Listed below are 9 crystals of space group Pmm2 that contain phosphorus together with their longitudinal speed of sound, density, bulk modulus and Poisson's ratio. All values were obtained from GFN1-xTB calculations performed in tblite.

| crystal | longitudinal speed of sound (km/s) | density (g/cm³) | bulk modulus (GPa) | Poisson's ratio |
|---|---|---|---|---|
| In4As3P | 3.8 | 5.36 | 56 | 0.38 |
| Ga4SbAsP2 | 4.8 | 4.59 | 63 | 0.28 |
| GaInAsP | 4.5 | 4.90 | 65 | 0.33 |
| Al3BAsP3 | 6.9 | 2.84 | 85 | 0.31 |
| Ga4SbAs2P | 4.5 | 4.88 | 59 | 0.29 |
| In3As2P | 3.9 | 5.28 | 58 | 0.37 |
| Al4SbAsP2 | 5.6 | 3.43 | 69 | 0.32 |
| B4SbAsP2 | 8.0 | 4.71 | 147 | 0.19 |
| Al5GaAs5P | 5.3 | 3.85 | 66 | 0.30 |

Crystals with a higher density tend to have a lower longitudinal speed of sound, although the relation is not strict. B4SbAsP2 and Al4SbAsP2 run against the tendency: with a density of 4.71 g/cm³ against 3.43 g/cm³, B4SbAsP2 has the higher density, whereas its longitudinal speed of sound, 8.0 km/s against 5.6 km/s, is higher. Moving down the group does not give a uniform change in the density: B4SbAsP2 4.71 g/cm³, Al4SbAsP2 3.43 g/cm³, Ga4SbAsP2 4.59 g/cm³. The mean density is 3.37 g/cm³ for the 3 crystals that contain aluminium and 4.95 g/cm³ for the rest of the table. In4As3P shows the highest density in the set, 5.36 g/cm³, while Al3BAsP3 shows the lowest, 2.84 g/cm³.